Calculations with PET-OMat-S in UPET 0.3.1 gave the surface energy and mean nearest-neighbour distance listed here for 16 films with (10-11) faces.

```
crystal          crystal structure    film  surface energy (J/m²)  mean nearest-neighbour distance (Å)
TiCo6Ge6(10-11)             P6/mmm  11.4 Å                   1.47                                 2.41
Fe3Re(10-11)              P6_3/mmc   8.8 Å                   3.16                                 2.43
Ni2Cu3(10-11)                 R-3m   8.6 Å                   2.01                                 2.45
IrRu(10-11)                   R-3m   4.7 Å                   2.67                                 2.56
FeSn(10-11)                 P6/mmm   8.4 Å                   1.28                                 2.57
CaAl2Ge2(10-11)              P-3m1   9.7 Å                   0.86                                 2.62
Os(10-11)                      hcp  12.5 Å                   3.28                                 2.65
Ta6Al7(10-11)                 R-3m  13.1 Å                   1.92                                 2.65
AlAg(10-11)                   R-3m   7.7 Å                   0.84                                 2.70
Sn4As3(10-11)                 R-3m   7.2 Å                   0.42                                 2.77
Ag6Au7(10-11)                 R-3m   4.6 Å                   0.70                                 2.79
BaCd2As2(10-11)              P-3m1   3.5 Å                   0.39                                 2.82
AgAu4(10-11)                  R-3m   7.6 Å                   0.80                                 2.85
AgAu(10-11)                   R-3m  10.1 Å                   0.78                                 2.88
Li3In2(10-11)                 R-3m   3.9 Å                   0.67                                 2.90
Bi(10-11)                     R-3m  15.1 Å                   0.29                                 3.11
```

Of all entries, the surface energy was highest for Os(10-11) (3.28 J/m²) and lowest for Bi(10-11) (0.29 J/m²). A larger mean nearest-neighbour distance tended to go with a lower surface energy. This did not hold for Os(10-11) and TiCo6Ge6(10-11). Os(10-11) had a larger mean nearest-neighbour distance (2.65 Å, against 2.41 Å for TiCo6Ge6(10-11)), and yet its surface energy was higher: 3.28 J/m² against 1.47 J/m². TiCo6Ge6(10-11) (2.41 Å) and Fe3Re(10-11) (2.43 Å) were close in mean nearest-neighbour distance but far apart in surface energy, at 1.47 J/m² and 3.16 J/m².